This table covers 20 single layers that contain selenium. It gives their effective electron mass and band gap, calculated with PBEsol. The program was VASP 6.6.1.

```json
[
  {"crystal": "Ge3Sn3Se8S4", "electron mass (mₑ)": 0.37, "band gap (eV)": 0.3},
  {"crystal": "ZrSn2Se5S", "electron mass (mₑ)": 0.48, "band gap (eV)": 0.3},
  {"crystal": "ZrSn2Se3S3", "electron mass (mₑ)": 0.48, "band gap (eV)": 0.5},
  {"crystal": "Sc5BiTe7Se2", "electron mass (mₑ)": 0.47, "band gap (eV)": 0.5},
  {"crystal": "Bi2Sb2TeSe5", "electron mass (mₑ)": 0.11, "band gap (eV)": 0.6},
  {"crystal": "Ge2Sn2SeS7", "electron mass (mₑ)": 0.39, "band gap (eV)": 0.8},
  {"crystal": "Pt4Te4SeS3", "electron mass (mₑ)": 1.12, "band gap (eV)": 0.9},
  {"crystal": "Pt2Te2SeS", "electron mass (mₑ)": 1.40, "band gap (eV)": 1.0},
  {"crystal": "Pt3SnSe8", "electron mass (mₑ)": 0.43, "band gap (eV)": 1.0},
  {"crystal": "PtTeSe", "electron mass (mₑ)": 0.91, "band gap (eV)": 1.0},
  {"crystal": "In4TeSe2S", "electron mass (mₑ)": 0.19, "band gap (eV)": 1.3},
  {"crystal": "W3MoTe2Se6", "electron mass (mₑ)": 0.57, "band gap (eV)": 1.4},
  {"crystal": "Ga4TeSe2S", "electron mass (mₑ)": 0.20, "band gap (eV)": 1.4},
  {"crystal": "In4Se3S", "electron mass (mₑ)": 0.19, "band gap (eV)": 1.7},
  {"crystal": "P2Se3", "electron mass (mₑ)": 0.90, "band gap (eV)": 1.8},
  {"crystal": "As4SeS5", "electron mass (mₑ)": 0.80, "band gap (eV)": 1.8},
  {"crystal": "Al3GaIn2Te2Se4", "electron mass (mₑ)": 0.48, "band gap (eV)": 1.9},
  {"crystal": "Na2SnH6Se6", "electron mass (mₑ)": 0.60, "band gap (eV)": 1.9},
  {"crystal": "AlGaIn2SeS3", "electron mass (mₑ)": 0.26, "band gap (eV)": 2.1},
  {"crystal": "Al3GaIn4Se2S6", "electron mass (mₑ)": 0.33, "band gap (eV)": 2.2}
]
```

The band gap does not predict the effective electron mass here. No clear tendency is visible. The mean effective electron mass is 0.96 mₑ for the 4 crystals that contain platinum, and 0.43 mₑ for the rest.